For 7 crystals that contain tin, the maximum atomic spin moments listed here were calculated with HSE03, using the unnamed code. Prior to the calculations, PBEsol was used to relax the crystal structures. As for the mean atomic mass, it follows from the formula and involves no calculation.

```
crystal              max. spin moment of an atom (μB)  mean atomic mass (u)
Ru2SnPb3O9 (P4/mmm)                             1.083                  72.4
VSnN2F2 (Pm)                                    0.794                  39.3
Mn3Ge2Sn (P6/mmm)                               3.173                  71.5
Sr3Ru2SnO9 (P4/mmm)                             1.099                  48.5
BaMnSn2 (I4/mmm)                                4.122                 107.4
FeCu2SnSe4 (I-42m)                              3.340                  77.2
InCuSn2O6 (Pmm2)                                0.072                  51.2
```

Of the crystals listed, BaMnSn2 has the largest maximum atomic spin moment, 4.122 μB, and InCuSn2O6 the smallest, 0.072 μB. Where the mean atomic mass is higher, the maximum atomic spin moment is usually larger too.

One exception is Ru2SnPb3O9: its mean atomic mass is higher than that of Mn3Ge2Sn (72.4 u against 71.5 u), yet its maximum atomic spin moment, 1.083 μB, is smaller than that of Mn3Ge2Sn, 3.173 μB. Ru2SnPb3O9 and Mn3Ge2Sn have nearly the same mean atomic mass (72.4 u and 71.5 u) but clearly different maximum atomic spin moments (1.083 μB and 3.173 μB). The 3 crystals that contain oxygen have a mean maximum atomic spin moment of 0.751 μB, the others one of 2.857 μB.